Using the unnamed code with r2SCAN, we calculated the density and volume per atom of 15 crystals of space group R-3m, and the results are collected in the table. The mean atomic mass needs no calculation beyond the formula itself.

```
crystal	mean atomic mass (u)	density (g/cm³)	volume per atom (Å³)
Mg	24	1.8	22.7
Na2BrF	36	3.2	18.8
MgO	20	3.6	9.3
NaI	75	3.7	33.9
TiAl	37	3.9	16.1
RbAgBr2	88	4.7	31.3
Ag2BrCl	83	6.0	22.8
Zr	91	6.4	23.6
LuAgTe2	135	7.9	28.4
NiGe	66	8.4	12.9
TlSbO2	90	8.6	17.3
Cu	64	9.2	11.5
SrRe	137	11.0	20.7
Au	197	18.5	17.7
Re	186	20.8	14.8
```

Re has the highest density in the table, at 20.8 g/cm³, and Mg the lowest, at 1.8 g/cm³. Sorting by mean atomic mass shows a tendency: the higher the mean atomic mass, the higher the density, with some departures. Consider RbAgBr2 and Cu. Although the mean atomic mass of RbAgBr2 is higher (88 u against 64 u), its density is lower: 4.7 g/cm³ against 9.2 g/cm³. Volume per atom explains why RbAgBr2 is less dense than Cu although its atoms are heavier: 31.3 Å³ against 11.5 Å³. Density is mean atomic mass divided by this volume. The comparison of Ag2BrCl with NiGe runs against the tendency too: mean atomic mass is 83 u for Ag2BrCl and 66 u for NiGe, so Ag2BrCl has the higher mean atomic mass, but density is 6.0 g/cm³ for Ag2BrCl and 8.4 g/cm³ for NiGe, which makes it lower for Ag2BrCl. Ag2BrCl is the less dense of the two even though its atoms are heavier. They take up more room: 22.8 Å³ per atom against 12.9 Å³ for NiGe. Density is mean atomic mass over volume per atom, so the larger volume outweighs the extra mass.